I calculated the band gaps for 7 crystals of three elements with mBJ, using VASP, and put the results in the table below. The atomic positions and cells were relaxed with r2SCAN first, and the calculations here were run on those structures. The mean atomic mass is taken from the formula, not from any of the calculations.

```
crystal           mean atomic mass (u)  band gap (eV)
Tl2SnI6 (Fm-3m)                    143          0.443
CaSn2O5 (Cmcm)                      45          3.364
Al5Ga3As8 (P1)                      59          2.102
GaInSb2 (P-4m2)                    107          0.365
YSc5N6 (Pmmm)                       33          0.959
SrMoSe4 (I4_1/a)                    83          0.619
Mg2SeS (Ima2)                       40          4.206
```

Mg2SeS has the largest band gap in the table (4.206 eV), and GaInSb2 has the smallest band gap (0.365 eV). Crystals with a larger band gap mostly have a lower mean atomic mass, though not in every case. It doesn't hold for CaSn2O5 and YSc5N6. With 3.364 eV against 0.959 eV, CaSn2O5 has the larger band gap of the two, yet its mean atomic mass (45 u) is higher than that of YSc5N6 (33 u).